## Calculated Poisson's ratio and lattice parameter a of crystals with the fluorite structure that contain oxygen

This page gives calculated Poisson's ratio and lattice parameter a for 6 crystals with the fluorite structure that contain oxygen. The calculations were done in MACE 0.3.16 at the MACE-MPA-0 level. The mean atomic mass is not a calculated result. It follows directly from the formula.

\begin{tabular}{lrrr}
\hline
crystal & Poisson's ratio & mean atomic mass (u) & a (Å) \\
\hline
AuO2 & 0.372 & 76 & 5.044 \\
HfO2 & 0.305 & 70 & 5.073 \\
SnO2 & 0.354 & 50 & 5.097 \\
NbO2 & 0.396 & 42 & 5.053 \\
ZrO2 & 0.341 & 41 & 5.158 \\
TiO2 & 0.339 & 27 & 4.831 \\
\hline
\end{tabular}

- The highest Poisson's ratio in the table belongs to NbO2 (0.396), the lowest Poisson's ratio to HfO2 (0.305).
- Sorting by mean atomic mass does not bring the Poisson's ratio into any recognisable order.
- The Poisson's ratio shows no steady trend as we step down the group: TiO2 0.339, ZrO2 0.341, HfO2 0.305.